Computed longitudinal speed of sound and shear modulus for crystals that contain caesium

Using PET-OMat-S+D3(BJ) in UPET 0.3.1, we calculated the longitudinal speed of sound and shear modulus of 6 crystals that contain caesium, and the results are collected in the table below.

| crystal | structure | longitudinal speed of sound (km/s) | shear modulus (GPa) |
|---|---|---|---|
| Cs4ZrHfBr12 | R-3m | 2.18 | 6 |
| CsKSe3 | Cm | 2.50 | 7 |
| Cs2Ca2Br5Cl | I4/mmm | 3.29 | 13 |
| Cs2NaScCl6 | Fm-3m | 3.62 | 14 |
| Cs2SnBr6 | Fm-3m | 2.07 | 6 |
| CsF | zinc blende | 2.30 | 2 |

- As a loose trend, the shear modulus is higher in those crystals whose longitudinal speed of sound is higher.
- The comparison of CsF with Cs2SnBr6 goes against the trend. With 2.30 km/s to 2.07 km/s, CsF has the higher longitudinal speed of sound, but with 2 GPa to 6 GPa, its shear modulus is the lower of the two.
- The shear modulus spans the range from 2 GPa for CsF to 14 GPa for Cs2NaScCl6.